We report the effective hole mass, band gap and effective electron mass of 10 crystals that contain zinc, calculated at the TASK level with GPAW 26.7.0. Before the calculations, the structures were relaxed using r2SCAN. We list the mean atomic mass for reference. It follows from the formula.

| crystal | structure | hole mass (mₑ) | band gap (eV) | mean atomic mass (u) | electron mass (mₑ) |
|---|---|---|---|---|---|
| ZnPbSe2 | Pmn2_1 | 0.756 | 2.3 | 108 | 0.529 |
| Ca2ZnP2 | I4/mmm | 0.461 | 1.2 | 41 | 0.470 |
| ZnP2 | P2_1/c | 0.375 | 1.3 | 42 | 0.360 |
| Mg2Zn2SeS3 | Pmm2 | 0.832 | 4.0 | 44 | 0.276 |
| Mg2ZnCd2Se2S3 | Cm | 0.791 | 3.2 | 59 | 0.263 |
| MgZn3SeS3 | Pm | 0.506 | 3.7 | 49 | 0.254 |
| Zn4SeS3 | Pmm2 | 0.436 | 3.4 | 55 | 0.223 |
| ZnCd4Se2S3 | Imm2 | 0.474 | 2.2 | 77 | 0.187 |
| Zn2TeSe | P3m1 | 0.329 | 1.8 | 84 | 0.180 |
| Zn2CdTeSe2 | P3m1 | 0.350 | 1.1 | 88 | 0.151 |

As a general tendency, the band gap is larger in crystals whose effective hole mass is larger. Compare ZnPbSe2 and Zn4SeS3: the effective hole mass is larger for ZnPbSe2 (0.756 mₑ against 0.436 mₑ), while the band gap of ZnPbSe2 is smaller (2.3 eV against 3.4 eV). The 3 crystals that contain magnesium have a mean effective hole mass of 0.710 mₑ, compared with 0.454 mₑ for the rest. In this set, the effective hole mass spans 0.329 mₑ (Zn2TeSe) to 0.832 mₑ (Mg2Zn2SeS3).